The table lists the density, volume per atom and formation energy of 6 crystals that contain chromium, calculated with r2SCAN in the unnamed code.

| crystal | structure | density (g/cm³) | volume per atom (Å³) | formation energy (eV/atom) |
|---|---|---|---|---|
| Cr2FeS4 | spinel | 3.9 | 17.6 | -0.952 |
| Nb2CrSi6 | C222 | 5.5 | 13.7 | -0.370 |
| ZrCrN2 | P-3m1 | 6.6 | 10.8 | -1.093 |
| NbCr2 | P6_3/mmc | 7.9 | 13.8 | 0.166 |
| Cr6GeSn | P-3m1 | 8.0 | 13.0 | 0.395 |
| Cr2Tl | I4/mmm | 11.5 | 14.9 | 0.786 |

Where the density is higher, the formation energy is mostly higher as well. Compare ZrCrN2 and Cr2FeS4: the density is 6.6 g/cm³ against 3.9 g/cm³, the formation energy -1.093 eV/atom against -0.952 eV/atom, so ZrCrN2 combines a higher density with a formation energy that is lower. The highest density belongs to Cr2Tl, the lowest to Cr2FeS4.